Density, band gap, mean nearest-neighbour distance and density of states near the Fermi level of crystals that contain iodine

For 10 crystals that contain iodine, we calculated density, band gap, mean nearest-neighbour distance and density of states near the Fermi level with PBE in VASP. The results are in the table.

```
crystal	structure	density (g/cm³)	band gap (eV)	mean nearest-neighbour distance (Å)	DOS within 0.2 eV of the Fermi level (states/eV per atom)
Pt8PI	P-4	16.9	0.000	2.438	0.441
La2Ru2I	P6_3/mmc	6.9	0.000	2.973	1.031
Cs2MnCuI6	P-3m1	4.7	0.000	3.104	0.491
Na4PI2N	P3m1	3.0	0.000	2.681	0.222
NaGaBiI	P6_3mc	3.9	0.000	2.900	0.627
Ni2PI	Cm	6.3	0.000	2.316	0.666
MnZnPI	P3m1	4.9	0.000	2.559	0.241
Al4Se2SI	Cm	2.8	0.000	2.488	0.210
Li4AsI	I4/mmm	2.8	0.000	2.834	0.099
Cr2PI	Pmn2_1	5.5	0.000	2.559	0.673
```

A higher density of states near the Fermi level tends to go with a higher density. Cr2PI is an exception. Its density of states near the Fermi level is higher than that of Pt8PI (0.673 states/eV per atom against 0.441 states/eV per atom), but its density is lower (5.5 g/cm³ against 16.9 g/cm³).